For 8 crystals of three elements, I give the volume per atom and density below. These are calculated values, obtained with PBEsol as implemented in Quantum ESPRESSO 7.5. The mean atomic mass is not a calculated result. It follows directly from the formula.

| crystal | mean atomic mass (u) | volume per atom (Å³) | density (g/cm³) |
|---|---|---|---|
| MnCoAs (P4/nmm) | 62.9 | 12.623 | 8.3 |
| Na2CuO2 (P-3m1) | 28.3 | 11.735 | 4.0 |
| InCu3O2 (R-3m) | 56.2 | 15.246 | 6.1 |
| ZrMo2O8 (C2/m) | 37.4 | 16.222 | 3.8 |
| Zr2VB6 (R-3m) | 33.1 | 9.355 | 5.9 |
| Sc3InN4 (Cmmm) | 38.2 | 11.508 | 5.5 |
| Zn2CdAg (Heusler) | 87.8 | 16.028 | 9.1 |
| Al3InAg2 (Fmm2) | 68.6 | 18.340 | 6.2 |

The density and the mean atomic mass tend to rise together in this table. Compare MnCoAs with Al3InAg2: MnCoAs has the higher density (8.3 g/cm³ versus 6.2 g/cm³), but a mean atomic mass (62.9 u) that is lower than that of Al3InAg2 (68.6 u). The volume per atom explains the result. For Al3InAg2 it is 18.340 Å³, for MnCoAs 12.623 Å³, and this larger volume outweighs the heavier atoms of Al3InAg2, making Al3InAg2 the less dense of the two. The density is highest for Zn2CdAg and lowest for ZrMo2O8, at 9.1 g/cm³ and 3.8 g/cm³ respectively. For the 3 entries that contain oxygen, the mean density comes to 4.6 g/cm³. For the others it is 7.0 g/cm³.